Crystals that contain nitrogen: basal-plane product of resistivity and mean free path, density, volume per atom and basal-plane Drude plasma energy

The basal-plane product of resistivity and mean free path, density, volume per atom and basal-plane Drude plasma energy of 8 crystals that contain nitrogen were calculated with r2SCAN in the unnamed code and are tabulated below.

<table>
<tr><th>crystal</th><th>structure</th><th>basal-plane product of resistivity and mean free path (×10⁻¹⁶ Ω m²)</th><th>density (g/cm³)</th><th>volume per atom (Å³)</th><th>basal-plane Drude plasma energy (eV)</th></tr>
<tr><td>TaVN2</td><td>P-6m2</td><td>26.1</td><td>11.103</td><td>9.72</td><td>2.59</td></tr>
<tr><td>TiTaN2</td><td>P-3m1</td><td>8.1</td><td>10.360</td><td>10.29</td><td>5.38</td></tr>
<tr><td>HfTi2CN2</td><td>P-3m1</td><td>8.2</td><td>8.265</td><td>10.52</td><td>6.41</td></tr>
<tr><td>VMoN</td><td>I4_1md</td><td>17.3</td><td>8.018</td><td>11.11</td><td>3.29</td></tr>
<tr><td>ZrNbCN</td><td>P3m1</td><td>35.4</td><td>7.480</td><td>11.66</td><td>2.80</td></tr>
<tr><td>Zr2NbCN2</td><td>P-3m1</td><td>9.7</td><td>7.334</td><td>11.90</td><td>6.04</td></tr>
<tr><td>Zr2TaC2N</td><td>P-3m1</td><td>10.4</td><td>9.232</td><td>12.03</td><td>6.13</td></tr>
<tr><td>Zr2CN</td><td>R3m</td><td>17.6</td><td>5.476</td><td>15.80</td><td>3.83</td></tr>
</table>

Crystals with a higher density generally have a smaller volume per atom. Zr2TaC2N departs from this: its density is higher than that of VMoN (9.232 g/cm³ against 8.018 g/cm³), yet its volume per atom is larger (12.03 Å³ against 11.11 Å³). Heavier atoms on average, 66.9 u in Zr2TaC2N against 53.6 u in VMoN, account for the higher density of Zr2TaC2N, despite the larger volume per atom. TaVN2 has the smallest volume per atom (9.72 Å³), and Zr2CN the largest (15.80 Å³).